The mean nearest-neighbour distance, elastic constant C44, Debye temperature and Poisson's ratio of crystals of space group I-42d, as calculated

Here are 9 crystals of space group I-42d with their mean nearest-neighbour distance, elastic constant C44, Debye temperature and Poisson's ratio, calculated with SevenNet-l3i5 using SevenNet 0.13.0.

```
crystal  mean nearest-neighbour distance (Å)  C44 (GPa)  elastic Debye temperature (K)  Poisson's ratio
MgHfAs2                                2.611         14                         156.28             0.41
In2SnTe                                2.890          6                         106.56             0.41
CuGeP2                                 2.303         35                         302.01             0.38
CdSnAs2                                2.671         20                         188.49             0.35
CdSiAs2                                2.465         26                         231.05             0.35
MgSiAs2                                2.450         29                         279.10             0.34
ZnSnAs2                                2.541         23                         207.32             0.34
GeSn2N4                                1.952         70                         437.04             0.30
Ga2AsP                                 2.409         45                         324.16             0.28
```

In2SnTe has the largest mean nearest-neighbour distance in the table, at 2.890 Å, and GeSn2N4 the smallest, at 1.952 Å. There is a tendency for a larger mean nearest-neighbour distance to come with a lower elastic constant C44. Compare CdSnAs2 with MgHfAs2. The mean nearest-neighbour distance of CdSnAs2 is larger (2.671 Å against 2.611 Å), and still its elastic constant C44 of 20 GPa is higher than that of MgHfAs2, which is 14 GPa.